## Calculated defect formation energy and density of states near the Fermi level of point defects in crystals that contain tin

For 9 point defects in crystals that contain tin, the defect formation energy and density of states near the Fermi level were calculated with LDA in GPAW, and the results are collected in the table.

```json
[
  {"crystal": "CuSnO2", "crystal structure": "Pm", "defect": "Sn vacancy (site 2 of 3), cell of 23 atoms", "defect formation energy (eV)": 2.51, "DOS within 0.4 eV of the Fermi level (states/eV per atom)": 0.315},
  {"crystal": "SiGe10Sn", "crystal structure": "Pm", "defect": "Ge vacancy (site 7 of 10), cell of 23 atoms", "defect formation energy (eV)": 1.89, "DOS within 0.4 eV of the Fermi level (states/eV per atom)": 0.200},
  {"crystal": "Si2GeSn", "crystal structure": "P3m1", "defect": "H interstitial, cell of 33 atoms", "defect formation energy (eV)": 0.70, "DOS within 0.4 eV of the Fermi level (states/eV per atom)": 0.138},
  {"crystal": "CaCdSn", "crystal structure": "P-62m", "defect": "Sn vacancy (next to 3 Ca and 6 Cd), cell of 26 atoms", "defect formation energy (eV)": 1.57, "DOS within 0.4 eV of the Fermi level (states/eV per atom)": 0.267},
  {"crystal": "Ge3Sn", "crystal structure": "P3m1", "defect": "Ge vacancy (next to 1 Ge and 3 Sn), cell of 35 atoms", "defect formation energy (eV)": 1.12, "DOS within 0.4 eV of the Fermi level (states/eV per atom)": 0.205},
  {"crystal": "Si3Ge3Sn2C2", "crystal structure": "R3m", "defect": "Ge-on-Sn antisite (4-fold site), cell of 30 atoms", "defect formation energy (eV)": -0.71, "DOS within 0.4 eV of the Fermi level (states/eV per atom)": 0.154},
  {"crystal": "Si3GeSnC3", "crystal structure": "P3m1", "defect": "C vacancy (site 1 of 3), cell of 31 atoms", "defect formation energy (eV)": 2.54, "DOS within 0.4 eV of the Fermi level (states/eV per atom)": 0.126},
  {"crystal": "GeSn3C2", "crystal structure": "I-4m2", "defect": "C vacancy, cell of 29 atoms", "defect formation energy (eV)": -1.37, "DOS within 0.4 eV of the Fermi level (states/eV per atom)": 0.263},
  {"crystal": "Si3Ge4Sn", "crystal structure": "P3m1", "defect": "Si interstitial, cell of 33 atoms", "defect formation energy (eV)": 1.73, "DOS within 0.4 eV of the Fermi level (states/eV per atom)": 0.143}
]
```

No consistent pattern links the defect formation energy to the density of states near the Fermi level in these data. The density of states near the Fermi level ranges from 0.126 states/eV per atom for the C vacancy in Si3GeSnC3 to 0.315 states/eV per atom for the Sn vacancy in CuSnO2. These are neutral defects, and the stated energies correspond to exchanging atoms with the pure elements.